Calculated density, volume per atom and formation energy of crystals that contain iron

The table lists the density, volume per atom and formation energy of 13 crystals that contain iron, calculated with AM05 in VASP. The mean atomic mass in the table was obtained from the chemical formula and was not a result of the calculations.

| crystal | density (g/cm³) | volume per atom (Å³) | formation energy (eV/atom) | mean atomic mass (u) |
|---|---|---|---|---|
| FePt3 (P4/mmm) | 18.741 | 14.2 | −0.1971 | 160.3 |
| Fe2CoPb (F-43m) | 11.634 | 13.5 | 0.3601 | 94.5 |
| Fe3CoNiPt (P4mm) | 11.330 | 11.7 | −0.0412 | 80.0 |
| Fe2CoSn (F-43m) | 9.448 | 12.7 | −0.0149 | 72.3 |
| FeNi2Sn3 (Cmmm) | 8.818 | 16.6 | −0.2134 | 88.2 |
| FeNi (CsCl type) | 8.627 | 11.0 | 0.1064 | 57.3 |
| FeNiSb (half-Heusler) | 8.236 | 15.9 | 0.0392 | 78.8 |
| In3Fe (P4_2/mnm) | 8.148 | 20.4 | 0.0152 | 100.1 |
| Fe2CoSi (F-43m) | 7.836 | 10.5 | −0.4520 | 49.7 |
| AlInFe6C2 (Fm-3m) | 7.823 | 10.6 | −0.1211 | 50.1 |
| FeSi3 (Fm-3m) | 4.880 | 11.9 | 0.0791 | 35.0 |
| K2FeCuH6 (P4/mmm) | 3.109 | 10.9 | 0.0704 | 20.4 |
| K2LiFeH6 (P4/mmm) | 2.146 | 11.4 | 0.0348 | 14.7 |

Among these crystals, the volume per atom reached its maximum of 20.4 Å³ for In3Fe and its minimum of 10.5 Å³ for Fe2CoSi. A tendency was seen for the mean atomic mass to be higher in crystals with a larger volume per atom. The trend was broken by FeSi3 and FeNi: although the volume per atom was larger for FeSi3 (11.9 Å³) than for FeNi (11.0 Å³), the mean atomic mass of FeSi3 was lower, at 35.0 u against 57.3 u.